## Calculated density, lattice parameter c and longitudinal speed of sound of crystals of the NiAs type

Below you will find 11 crystals of the NiAs type, together with their density, lattice parameter c and longitudinal speed of sound. These numbers were calculated using VASP and r2SCAN.

| crystal | density (g/cm³) | c (Å) | longitudinal speed of sound (km/s) |
|---|---|---|---|
| PaN | 13.277 | 6.05 | 4.591 |
| AlN | 4.057 | 4.84 | 11.532 |
| NiSe | 7.525 | 5.26 | 4.552 |
| PdTe | 8.929 | 5.74 | 3.826 |
| GeSn | 6.551 | 6.84 | 3.555 |
| MgS | 2.661 | 6.13 | 7.418 |
| AlAs | 4.685 | 5.93 | 5.564 |
| AuPb | 13.134 | 5.66 | 2.620 |
| YSb | 5.674 | 7.49 | 4.516 |
| ZrSe | 7.068 | 7.42 | 5.596 |
| PtPb | 14.891 | 5.52 | 3.209 |

There is a tendency here: the higher the longitudinal speed of sound, the lower the density. It does not hold for every pair. Compare PaN with GeSn. Although PaN has the higher longitudinal speed of sound of the two (4.591 km/s and 3.555 km/s), its density of 13.277 g/cm³ is higher than the 6.551 g/cm³ of GeSn.